Using VASP with revTPSS, I calculated the band gaps of 17 crystals that contain fluorine, and these are the values. The geometries used here had been relaxed with PBE in advance. Only the mean atomic mass is not a calculated quantity here, since it follows from the formula.

| crystal | structure | mean atomic mass (u) | band gap (eV) |
|---|---|---|---|
| LuSbN2F2 | P-4m2 | 60 | 0.50 |
| LuVN2F2 | P-4m2 | 49 | 0.57 |
| NaBiI2F2 | P4mm | 87 | 1.63 |
| NaYF4 | R-3m | 31 | 7.09 |
| Li2BiAsF12 | P-1 | 33 | 3.01 |
| Sn3PO4F3 | R3 | 46 | 3.99 |
| BaSrF4 | R-3m | 50 | 6.84 |
| KAlF4 | I-4m2 | 24 | 6.79 |
| AlGaF6 | R-3 | 26 | 6.03 |
| BaSrCl2F2 | Imma | 56 | 5.80 |
| VBiN2F2 | Cmmm | 54 | 0.00 |
| KGaF4 | I-4m2 | 31 | 5.56 |
| MgF2 | rutile | 21 | 7.02 |
| CsTlF3 | Fm-3m | 79 | 2.30 |
| Ca2ClF3 | R3m | 29 | 6.24 |
| LuTaN2F2 | P-4m2 | 70 | 2.36 |
| NaBiCl2F2 | P4mm | 57 | 2.89 |

As a tendency, the crystals whose mean atomic mass is higher have a smaller band gap. BaSrF4 and KGaF4 go against this. BaSrF4 has the higher mean atomic mass of the two (50 u against 31 u), but its band gap of 6.84 eV is larger than the 5.56 eV of KGaF4. I also see the tendency broken for CsTlF3 against VBiN2F2. With 79 u, CsTlF3 has a higher mean atomic mass than VBiN2F2 (54 u), while its band gap (2.30 eV) is larger than that of VBiN2F2 (0.00 eV). The mean band gap is 0.86 eV for the 4 crystals that contain nitrogen and 5.01 eV for the remaining ones.